### Shear modulus and elastic constant C44 of crystals of space group R3m

For 12 crystals of space group R3m, the shear modulus and elastic constant C44 were calculated with MACE-MPA-0. The program used was MACE. The table below shows the results.

| crystal | shear modulus (GPa) | C44 (GPa) |
|---|---|---|
| Ta2Nb2VC5 | 193.8 | 223.4 |
| WGeC2 | 68.4 | 61.0 |
| TiCrSiN | 66.2 | 58.8 |
| Si3GeC | 39.9 | 38.7 |
| Si5Ge9 | 43.0 | 37.7 |
| AlNi2AuSb2 | 30.6 | 32.3 |
| SnPbSeS | 19.3 | 27.7 |
| AlGa3Sb2As2 | 26.2 | 23.6 |
| Al2Ga3Bi2P3 | 21.6 | 20.5 |
| Zn5TeSe2S2 | 23.7 | 20.1 |
| Mg2TeS | 15.6 | 13.1 |
| SiSn2Pb7 | 7.2 | 6.1 |

In general, the shear modulus is higher where the elastic constant C44 is higher, although there are exceptions. SnPbSeS and Zn5TeSe2S2 do not follow this tendency. SnPbSeS has the higher elastic constant C44 (27.7 GPa against 20.1 GPa), but its shear modulus is lower (19.3 GPa against 23.7 GPa). If we take the 3 crystals that contain carbon, their average shear modulus is 100.7 GPa. The remaining crystals average 28.2 GPa. The highest shear modulus in the table belongs to Ta2Nb2VC5 (193.8 GPa), and the lowest to SiSn2Pb7 (7.2 GPa).